### Calculated Poisson's ratio, minimum direct gap and estimated Vickers hardness for crystals of space group Imm2 that contain arsenic

Below you will find 8 crystals of space group Imm2 that contain arsenic with their Poisson's ratio, minimum direct gap and estimated Vickers hardness, all of them computed with LDA in VASP 6.6.1.

| crystal | Poisson's ratio | minimum direct gap (eV) | estimated Vickers hardness (GPa) |
|---|---|---|---|
| Al3SbAsP | 0.28 | 1.10 | 5.68 |
| Al3As2P | 0.27 | 1.45 | 6.47 |
| Al2Ga2InAs5 | 0.27 | 0.70 | 5.91 |
| In2BAsP2 | 0.27 | 0.66 | 7.11 |
| Al4GaAs5 | 0.27 | 1.36 | 6.29 |
| Ga3SbAsP | 0.25 | 0.29 | 6.43 |
| Ga3As2P | 0.24 | 0.93 | 7.41 |
| B3SbAsP | 0.17 | 0.50 | 18.07 |

Al3SbAsP has the highest Poisson's ratio in the table, 0.28, and B3SbAsP the lowest, 0.17. Crystals with a higher estimated Vickers hardness mostly have a lower Poisson's ratio. In2BAsP2 and Ga3SbAsP go against this. The estimated Vickers hardness of In2BAsP2 is higher (7.11 GPa against 6.43 GPa), but its Poisson's ratio is higher than that of Ga3SbAsP (0.27 against 0.25). Taking the 4 crystals that contain aluminium on their own, their Poisson's ratio averages 0.27, against 0.23 for the rest. No uniform trend of the Poisson's ratio accompanies the steps down the group in B3SbAsP 0.17, Al3SbAsP 0.28, Ga3SbAsP 0.25.

These results don't settle whether the crystals can be made. Some of them exist only on paper.